We ran MACE-MPA-0 calculations in MACE 0.3.16 on 10 point defects in crystals that contain zinc and collected their defect formation energy and maximum shift of a host atom in the table below.

```
crystal    crystal structure                                                                                         defect  defect formation energy (eV)  max. shift of a host atom (Å)
MgZn7O8                 Amm2                                              Mg-on-Zn antisite (site 3 of 4), cell of 32 atoms                          -2.4                          0.026
Mg7ZnO8                 C2/m                                                      O vacancy (site 1 of 4), cell of 31 atoms                           7.4                          0.028
LiZn3               P6_3/mmc                                                            Zn-on-Li antisite, cell of 24 atoms                          -0.1                          0.029
MgZn2CdS4               P3m1                                                     Zn vacancy (site 1 of 2), cell of 31 atoms                           3.5                          0.099
MgZn4CdO6               P2/m                                              Cd-on-Zn antisite (site 2 of 2), cell of 24 atoms                           1.2                          0.111
MgZnSiO4                Imma                                                                   Mg vacancy, cell of 27 atoms                           7.2                          0.201
Mg2ZnO3                   Cc                                                      O vacancy (site 2 of 3), cell of 35 atoms                           5.9                          0.358
Mg3Zn5O8                P3m1                                                     Mg vacancy (site 3 of 3), cell of 47 atoms                           6.9                          0.609
Zn2CdHgS4               P3m1  S vacancy (next to 3 Hg and 1 Zn), +2.4% biaxial strain in the (0001) plane, cell of 31 atoms                           1.5                          0.617
HfZn2SnO6                 R3                                                              Cu interstitial, cell of 41 atoms                           3.1                          0.810
```

No crystal in the table has a maximum shift of a host atom above that of the Cu interstitial in HfZn2SnO6 (0.810 Å) or below that of the Mg-on-Zn antisite in MgZn7O8 (0.026 Å). Do not look for a trend between the maximum shift of a host atom and the defect formation energy here, because the table does not show one. If we take only the 7 crystals that contain magnesium, the maximum shift of a host atom averages 0.205 Å. Over the remaining crystals it averages 0.485 Å. Although the Mg vacancy in Mg3Zn5O8 and the S vacancy in Zn2CdHgS4 are close in maximum shift of a host atom (0.609 Å and 0.617 Å), they are well apart in defect formation energy (6.9 eV and 1.5 eV). Defects are neutral throughout, and each energy is for atoms exchanged with the pure elements.